### Calculated surface energy and mean nearest-neighbour distance of films that contain magnesium

For 17 films that contain magnesium we give the surface energy and mean nearest-neighbour distance. All values were computed with PET-MAD-S 1.6+D3(BJ) using UPET.

```
crystal           crystal structure    film  surface energy (J/m²)  mean nearest-neighbour distance (Å)
Mg2SiSnN4(100)                  I-4   7.1 Å                   3.38                                 1.85
MgCd3O4(010)                   Amm2   4.3 Å                   2.54                                 2.03
MgSiN2(010)                  Pna2_1   9.7 Å                   2.38                                 1.78
MgSiO3(10-11)                   R-3   7.8 Å                   2.16                                 1.76
MgAl2C2(10-11)                P-3m1   5.2 Å                   1.78                                 2.06
MgZnO2(11-20)                  P3m1   9.9 Å                   1.56                                 1.92
MgTa2O6(010)                 Pmn2_1  11.0 Å                   1.50                                 1.89
MgCd2O3(11-20)                 P3m1   7.0 Å                   1.14                                 2.02
Mg2Ge(110)             antifluorite   9.0 Å                   1.07                                 2.69
BaMgC2O6(11-20)                R-3m   5.1 Å                   1.01                                 1.49
Mg2CdO3(100)                   C2/m  13.2 Å                   0.95                                 2.11
MgZn3Hg2O6(100)                  C2  15.2 Å                   0.88                                 1.97
SrMg2Bi2(11-20)               P-3m1   7.2 Å                   0.75                                 2.98
Sr4MgZnN4(100)                 Cmmm   5.4 Å                   0.66                                 2.15
MgZn4SeS4(11-20)                R3m   7.8 Å                   0.61                                 2.30
Mg6Te5Se(10-10)               P-3m1   3.6 Å                   0.58                                 2.65
MgHg2Te2S(100)                 Imm2   8.9 Å                   0.38                                 2.62
```

At 3.38 J/m², the surface energy of Mg2SiSnN4(100) is the highest in the table. That of MgHg2Te2S(100), 0.38 J/m², is the lowest. On the whole, the surface energy is lower where the mean nearest-neighbour distance is larger.

The tendency does not hold for MgCd3O4(010) and BaMgC2O6(11-20). Although MgCd3O4(010) has the larger mean nearest-neighbour distance of the two (2.03 Å, 1.49 Å), its surface energy of 2.54 J/m² is higher than the 1.01 J/m² of BaMgC2O6(11-20). MgCd3O4(010) (2.03 Å) and MgCd2O3(11-20) (2.02 Å) are close in mean nearest-neighbour distance. Their surface energies, 2.54 J/m² and 1.14 J/m², are not.